## Calculated density of states near the Fermi level, change in volume per atom and substitution energy of point defects in crystals that contain copper

Below you will find 6 point defects in crystals that contain copper, each with its density of states near the Fermi level, change in volume per atom and substitution energy. These numbers were calculated, not measured: the method is PBEsol, and the program is the unnamed code.

| crystal | crystal structure | defect | DOS within 0.4 eV of the Fermi level (states/eV per atom) | change in volume (%) | substitution energy (eV) |
|---|---|---|---|---|---|
| KCu4S3 | P4/mmm | Y-doped, cell of 32 atoms | 0.3 | −3.03 | −1.1 |
| HfCu2P2 | P-3m1 | Ta-doped, cell of 30 atoms | 0.2 | −0.86 | 1.9 |
| Cu3AsS4 | I-42m | Ge-doped, cell of 32 atoms | 0.3 | −0.35 | −1.2 |
| Cu | fcc | Ga-doped, cell of 27 atoms | 0.3 | 0.86 | −0.6 |
| Ba2CuO3 | Immm | S-doped, cell of 30 atoms | 0.1 | 4.02 | 2.3 |
| CaCuO2 | P4/mmm | S-doped, cell of 32 atoms | 0.2 | 4.45 | 3.0 |

There is a tendency here: a higher density of states near the Fermi level usually goes along with a lower substitution energy. The trend is not followed by S-doped CaCuO2 and S-doped Ba2CuO3. The density of states near the Fermi level of S-doped CaCuO2 is higher (0.2 states/eV per atom, against 0.1 states/eV per atom for S-doped Ba2CuO3), while the substitution energy of S-doped CaCuO2, at 3.0 eV, is higher than the 2.3 eV of S-doped Ba2CuO3.

The defect energies are for neutral defects, with atoms exchanged with the pure elements.